### Table of formation energy and Young's modulus for crystals that contain aluminium

This table covers 16 crystals that contain aluminium. For each one it gives the formation energy and Young's modulus. We calculated these with MACE-MPA-0+D3(BJ), using MACE.

| crystal | structure | formation energy (eV/atom) | Young's modulus (GPa) |
|---|---|---|---|
| AlIn3Bi4 | P3m1 | 0.1214 | 26 |
| AlGa2In5Te3Se5 | Pm | −0.4197 | 36 |
| AlIn3Hg2Te8 | C2 | −0.2642 | 37 |
| Al2Ag2SeS3 | C2 | −0.7551 | 38 |
| K2LaAlTe4 | C2/m | −1.0154 | 42 |
| Al7Sb3As4 | R3m | −0.2462 | 76 |
| Al2GaSbAsP | P1 | −0.3180 | 91 |
| AlGaS3 | C2/m | −0.9666 | 103 |
| AlB3PN3 | Cm | −0.6363 | 118 |
| LaLu5ScAlO12 | Cm | −3.7274 | 138 |
| Al2SnO5 | Pnma | −2.6093 | 152 |
| AlGaCu2O4 | Pnnm | −1.8452 | 167 |
| AlGaIn2O6 | P-3m1 | −2.2285 | 205 |
| BaTiAl2O6 | P4/mmm | −2.7622 | 238 |
| AlGa2N3 | P3m1 | −0.9381 | 256 |
| Sc2Al2InN5 | I4/mmm | −1.2781 | 343 |

The highest formation energy belongs to AlIn3Bi4, with 0.1214 eV/atom. The lowest formation energy belongs to LaLu5ScAlO12, with −3.7274 eV/atom. There is a trend in the table. Crystals with a higher formation energy tend to have a lower Young's modulus. AlGa2N3 and LaLu5ScAlO12 go against this trend. The formation energy of AlGa2N3 is higher (−0.9381 eV/atom against −3.7274 eV/atom). But its Young's modulus is higher (256 GPa against 138 GPa). The mean formation energy is −2.6345 eV/atom for the 5 crystals that contain oxygen. It is −0.6106 eV/atom for the other crystals.